Listed below are 8 point defects in crystals that contain chlorine with their gap between filled and empty levels and maximum atomic spin moment. All values were calculated with LDA in GPAW. Before these calculations, the structures were relaxed with PBE.

| crystal | crystal structure | defect | gap between filled and empty levels (eV) | max. spin moment of an atom (μB) |
|---|---|---|---|---|
| Li5PCl2 | P2/m | Mg-doped, cell of 32 atoms | 0.000 | 0.11 |
| Cd2HgCl6 | – | Cd vacancy, sheet, cell of 26 atoms | 0.147 | 0.14 |
| Na3ICl2 | P-3m1 | H interstitial, +2.4% biaxial strain in the (0001) plane, cell of 25 atoms | 0.915 | 0.17 |
| CaHCl | P6_3/mmc | Te-doped, cell of 24 atoms | 0.000 | 0.23 |
| Rb2CaSnCl6 | R3 | Ba-doped, cell of 30 atoms | 0.613 | 0.26 |
| Cs2LiCl3 | Cmcm | Te-doped, cell of 24 atoms | 0.000 | 0.35 |
| K5Br2Cl3 | C2/m | 16.7% S | 0.027 | 0.43 |
| Li2MnCl4 | I4/mmm | Li-on-Mn antisite, cell of 28 atoms | 0.000 | 4.20 |

The largest maximum atomic spin moment in the table is found for the Li-on-Mn antisite in Li2MnCl4 (4.20 μB), and the smallest for Mg-doped Li5PCl2 (0.11 μB). Within this table, the gap between filled and empty levels gives no clear indication of the maximum atomic spin moment. The 3 crystals that contain lithium have a mean maximum atomic spin moment of 1.55 μB, and the others one of 0.25 μB.